A table of density of states near the Fermi level and work function for films with (10-10) faces

The 15 films with (10-10) faces in the following table are characterised by their density of states near the Fermi level and work function, each value being the result of a calculation with r2SCAN in VASP. Before these calculations were made, the structures had been relaxed with a different method, PBEsol.

| crystal | crystal structure | film | DOS within 0.2 eV of the Fermi level (states/eV per atom) | work function (eV) |
|---|---|---|---|---|
| Pd(10-10) | hcp | 9.4 Å | 1.58 | 5.162 |
| TiWGe(10-10) | P-62m | 6.1 Å | 0.82 | 4.261 |
| Ti3Be2Ga(10-10) | P-3m1 | 14.6 Å | 0.92 | 3.542 |
| TiN(10-10) | NiAs type | 10.1 Å | 0.40 | 3.417 |
| AuSn(10-10) | NiAs type | 15.0 Å | 0.41 | 4.319 |
| Hf3CN2(10-10) | P6_322 | 4.7 Å | 0.63 | 3.899 |
| YSc2N3(10-10) | P-3m1 | 11.3 Å | 0.31 | 3.599 |
| Sr5Mg(10-10) | R32 | 8.1 Å | 1.17 | 2.623 |
| AgAuPd2Sn2(10-10) | P-3m1 | 4.0 Å | 0.44 | 4.480 |
| MnBi(10-10) | NiAs type | 14.6 Å | 0.37 | 4.344 |
| Ti2CN(10-10) | R-3m | 5.2 Å | 0.58 | 4.021 |
| Ru(10-10) | hcp | 18.6 Å | 1.00 | 4.761 |
| ScAuGe(10-10) | P6_3mc | 14.9 Å | 0.37 | 4.891 |
| TiNb3Al2Ru6(10-10) | P-3m1 | 11.3 Å | 0.50 | 3.881 |
| TiSi(10-10) | NiAs type | 11.8 Å | 0.44 | 4.332 |

In this table the work function does not follow the density of states near the Fermi level in any evident manner. The 3 crystals that contain gold have a mean density of states near the Fermi level of 0.41 states/eV per atom, whereas the others average 0.73 states/eV per atom. Among these crystals the density of states near the Fermi level is highest for Pd(10-10), at 1.58 states/eV per atom, and lowest for YSc2N3(10-10), at 0.31 states/eV per atom.